# Calculated maximum gap near the Fermi level and maximum atomic spin moment for point defects in crystals that contain chlorine

For 12 point defects in crystals that contain chlorine the table gives maximum gap near the Fermi level and maximum atomic spin moment. The numbers were calculated with LDA, run in CP2K. Before these calculations, the structures had been relaxed with PBEsol.

| crystal | crystal structure | defect | max. gap near the Fermi level (eV) | max. spin moment of an atom (μB) |
|---|---|---|---|---|
| Rb2CdCl4 | I4/mmm | Cd vacancy, cell of 34 atoms | 3.3 | 0.0 |
| Rb3Cr2Cl9 | P6_3/mmc | Cr interstitial, cell of 29 atoms | 0.2 | 4.1 |
| Cs2MnCl4 | I4/mmm | O interstitial, cell of 29 atoms | 1.6 | 4.7 |
| CsHClF | Ima2 | S-doped, cell of 32 atoms | 3.0 | 0.8 |
| CrClO | – | Cl vacancy, sheet, cell of 23 atoms | 0.5 | 3.5 |
| K2NaCl3 | P-3m1 | Se-doped, cell of 24 atoms | 3.3 | 0.9 |
| CaCl2 | Pnnm | Y-doped, cell of 24 atoms | 4.8 | 0.7 |
| CrH12IN4Cl2 | C2/m | N-on-Cl antisite, cell of 40 atoms | 1.6 | 3.1 |
| YClO | P4/nmm | Se-doped, −1.5% biaxial strain in the (001) plane, cell of 24 atoms | 3.9 | 0.7 |
| NaScNCl | R3m | Sc-on-Na antisite, cell of 52 atoms | 3.0 | 0.6 |
| Cs3Rb3IBr2Cl3 | Cmm2 | Te-doped, cell of 36 atoms | 2.7 | 0.8 |
| AlCuCl4 | P-42c | Hg-doped, cell of 24 atoms | 2.0 | 0.2 |

On the whole, the crystals with a larger maximum atomic spin moment are the ones with a smaller maximum gap near the Fermi level. The trend fails for Se-doped K2NaCl3 and Hg-doped AlCuCl4. Se-doped K2NaCl3 leads in maximum atomic spin moment, 0.9 μB to 0.2 μB, and yet its maximum gap near the Fermi level of 3.3 eV is larger than the 2.0 eV of Hg-doped AlCuCl4. Y-doped CaCl2 has the largest maximum gap near the Fermi level in the table, 4.8 eV, while the Cr interstitial in Rb3Cr2Cl9 has the smallest, 0.2 eV.